## Crystals of space group C222: lattice parameter a, band gap and lattice parameter b

The table below lists the lattice parameter a, band gap and lattice parameter b of 10 crystals of space group C222, all calculated with rSCAN in VASP 6.6.1.

```
crystal    a (Å)  band gap (eV)  b (Å)
Ta2NbGe6  4.9810            0.0   8.62
Ta2NbSi6  4.7929            0.0   8.30
Si2SnO6   5.1778            4.0   9.54
Si2CO6    4.8763            6.7   8.09
TiSi2O6   5.1270            4.6   9.41
HfSi2O6   5.1562            5.5   9.81
Si2GeO6   5.1201            5.3   9.04
Ta2NbAl6  4.9719            0.0   8.72
HfTiV2O8  5.3642            0.0   9.73
AuPdSn8   6.5042            0.0  11.63
```

Sorting by lattice parameter a tells little about the band gap here, as the two do not appear to be related. For the 6 crystals that contain oxygen, the mean band gap is 4.3 eV. The rest of the table averages 0.0 eV.